Listed are 9 crystals of space group I4_1/a that contain oxygen with their maximum atomic spin moment and lattice parameter c, as calculated with PBE+U in VASP.

```json
[
  {"crystal": "ScFe2O4", "max. spin moment of an atom (μB)": 3.91, "c (Å)": 9.90},
  {"crystal": "LuMn2O4", "max. spin moment of an atom (μB)": 3.50, "c (Å)": 9.73},
  {"crystal": "V2CdO4", "max. spin moment of an atom (μB)": 1.91, "c (Å)": 8.72},
  {"crystal": "MgV2O4", "max. spin moment of an atom (μB)": 1.90, "c (Å)": 8.46},
  {"crystal": "V2ZnO4", "max. spin moment of an atom (μB)": 1.90, "c (Å)": 8.48},
  {"crystal": "V2HgO4", "max. spin moment of an atom (μB)": 1.90, "c (Å)": 8.81},
  {"crystal": "ZnNi2O4", "max. spin moment of an atom (μB)": 1.27, "c (Å)": 8.12},
  {"crystal": "La2V2O7", "max. spin moment of an atom (μB)": 1.05, "c (Å)": 10.42},
  {"crystal": "BiVO4", "max. spin moment of an atom (μB)": 0.00, "c (Å)": 11.73}
]
```

There is no evident relation between the maximum atomic spin moment and the lattice parameter c among the crystals listed. Of the crystals listed, 6 contain vanadium. Their mean maximum atomic spin moment is 1.44 μB, compared with 2.89 μB for the others.

Down the group, the maximum atomic spin moment does not change in one direction: V2ZnO4 1.90 μB, V2CdO4 1.91 μB, V2HgO4 1.90 μB. The maximum atomic spin moment is largest for ScFe2O4, at 3.91 μB, and smallest for BiVO4, at 0.00 μB.